The following bulk modulus, volume per atom, shear modulus and minimum optical phonon frequency values were obtained from UPET calculations with PET-OMat-S. The set comprised 8 crystals that contain tantalum.

```
crystal           bulk modulus (GPa)  volume per atom (Å³)  shear modulus (GPa)  min. optical phonon at Γ (cm⁻¹)
Ta3MoC4 (Pm-3m)                  325                 11.03                  181                            65.38
Ta2Ni5Pd5 (Pmmm)                 188                 13.77                   79                            65.53
Ta4CN (P-3)                      273                 13.72                  121                            76.60
Ta4CN (P312)                     276                 13.70                  126                            79.25
Ta2CoCu (P4/mmm)                 189                 14.63                   40                            92.10
TaW5N6 (Pm)                      358                 10.48                  147                            95.42
Ta4NbC4 (I4/m)                   277                 12.33                  161                           140.11
TaN (WC type)                    341                 10.96                  218                           501.37
```

Crystals with a higher bulk modulus generally had a smaller volume per atom. The trend did not hold for Ta2CoCu compared with Ta2Ni5Pd5. Although Ta2CoCu had the higher bulk modulus (189 GPa versus 188 GPa), its volume per atom (14.63 Å³) was larger than that of Ta2Ni5Pd5 (13.77 Å³). The mean bulk modulus was 312 GPa among the 4 crystals that contain nitrogen and 245 GPa among the rest.